In this round I calculated density and maximum atomic spin moment for 15 crystals of three elements using Quantum ESPRESSO 7.5 with PBEsol, and I list the values here. Unlike the other columns, the mean atomic mass needs no calculation beyond the formula.

```
crystal   structure  density (g/cm³)  mean atomic mass (u)  max. spin moment of an atom (μB)
MnNi2Pt        Cmmm             12.4                 91.85                              3.42
VNiPt        P4/mmm             11.6                101.57                              0.36
FeCo2Pd5         Pm             11.0                 88.23                              3.05
Mn2Ni5Pt     P4/mmm             10.8                 74.80                              3.17
Mn7Pd6Pt     P4/mmm             10.0                 87.01                              3.86
Co3Cu2Pd       P3m1              9.8                 68.39                              1.83
V2MnCo       P4/mmm              7.8                 53.94                              1.15
CoNiSi     P6_3/mmc              7.7                 48.57                              0.25
Cr6As5P         R32              6.6                 59.80                              2.04
CrAgF3       I4/mcm              5.6                 43.37                              2.99
BaTi3O6      P4/mmm              5.4                 37.69                              0.97
CaNi2O4      I4_1/a              4.9                 31.64                              0.66
ZnCr2S4      spinel              4.1                 42.52                              2.64
RbCr5S8        C2/m              3.9                 42.99                              2.64
Mg2FeF6       Fm-3m              3.5                 24.27                              3.52
```

- The density ranges from 3.5 g/cm³ for Mg2FeF6 to 12.4 g/cm³ for MnNi2Pt.
- I see a general tendency for a higher density to go with a higher mean atomic mass.
- I note an exception in BaTi3O6 compared with RbCr5S8: its density is higher (5.4 g/cm³ versus 3.9 g/cm³), while its mean atomic mass is lower (37.69 u versus 42.99 u).
- The volume per atom explains why RbCr5S8 is less dense than BaTi3O6 even with heavier atoms. For RbCr5S8 it is 18.14 Å³, for BaTi3O6 only 11.66 Å³. Density is the mean atomic mass divided by this volume, so the larger volume of RbCr5S8 decides the comparison.
- The 4 crystals that contain platinum have a mean density of 11.2 g/cm³, while the others average 6.4 g/cm³.